Longitudinal speed of sound and volume per atom for a set of crystals of space group Cm

Calculations with PET-OMAD-S in UPET gave the longitudinal speed of sound and volume per atom of 12 crystals of space group Cm, which are listed here.

```
crystal	longitudinal speed of sound (km/s)	volume per atom (Å³)
Al5InP6	6.79	21.2
Zr3Hf5N8	6.27	11.5
Si2SnC	5.84	17.4
Ga5InAs3P3	4.91	22.2
AlIn2As2N	4.74	21.3
Pt3W2Ge	4.54	15.0
Cu2HgSiTeSeS2	3.98	21.6
ZnCd4Se3S2	3.88	25.4
SiGe2Pb	3.81	25.9
In7Sb4As3	3.57	31.7
GaIn3Te3Se	3.23	26.8
ScNbSi2Te8	3.00	27.0
```

In most cases, a larger volume per atom goes with a lower longitudinal speed of sound. The tendency does not hold for Al5InP6 and Pt3W2Ge. The volume per atom of Al5InP6 is larger, 21.2 Å³ against 15.0 Å³, but its longitudinal speed of sound, 6.79 km/s, is higher than that of Pt3W2Ge, 4.54 km/s. Of the crystals listed, Al5InP6 has the highest longitudinal speed of sound (6.79 km/s) and ScNbSi2Te8 the lowest longitudinal speed of sound (3.00 km/s).